## Calculated minimum direct gaps of crystals of four elements

For 8 crystals of four elements, the table gives the minimum direct gaps. The calculations used HSE06@PBE as implemented in GPAW 26.7.0. The structures used here had been relaxed with r2SCAN+rVV10. The mean atomic mass is not a calculated result. It follows from the formula.

```
crystal,structure,mean atomic mass (u),minimum direct gap (eV)
GeSnBi4Te8,C2/m,146.3,0.9
Pb4Te2SeS,Pm,149.4,0.8
MgSnP2S6,C2,39.7,2.9
Sn4Te2SeS,Pm,105.1,0.6
SnPbSeS,Amm2,109.2,1.1
Ca2GeSnF8,P4mm,35.3,4.7
WMoTeSe3,Cm,107.4,1.5
MgZrGe2O5,P3m1,37.9,2.6
```

The mean atomic mass tends to be lower in crystals whose minimum direct gap is larger. For GeSnBi4Te8 and Sn4Te2SeS the order is not as expected. GeSnBi4Te8 has a larger minimum direct gap (0.9 eV against 0.6 eV) and a higher mean atomic mass (146.3 u against 105.1 u). The mean minimum direct gap is 0.9 eV over the 4 crystals that contain tellurium and 2.8 eV over the remaining ones. The minimum direct gap is largest for Ca2GeSnF8 and smallest for Sn4Te2SeS.